For 10 point defects in crystals that contain aluminium we have calculated the change in volume per atom and distance to the site's neighbours with PBEsol, using VASP 6.6.1, and the results are collected in the following table.

```
crystal,crystal structure,defect,change in volume (%),mean distance to neighbours (Å)
AlGa5N6,P3m1,20% Si,-1.0,1.86
AlN,wurtzite,"Zn-doped, cell of 48 atoms",0.6,2.01
Al2In2PN3,Pmm2,"Zn-doped, cell of 32 atoms",-0.1,2.08
Al2InN3,P3m1,"Hg-doped, cell of 48 atoms",0.1,2.21
Al3Co2,C2/m,16.7% Fe,0.0,2.58
AlIn2SbAs2,Imm2,"Sn-doped, cell of 30 atoms",0.8,2.67
Al2In2Sb3As,Pmm2,25% Ti,-1.4,2.69
AlGaIn2Sb3As,Amm2,"Cd-doped, cell of 32 atoms",0.7,2.74
Al2In2Sb3P,P3m1,25% Cd,1.2,2.78
TiNbAlC,P-3m1,25% Zn,-0.2,2.95
```

For the crystals at hand, the distance to the site's neighbours does not follow the change in volume per atom in any recognisable way. Of all the crystals in the table, TiNbAlC with 25% Zn has the largest distance to the site's neighbours, 2.95 Å, and AlGa5N6 with 20% Si the smallest, 1.86 Å.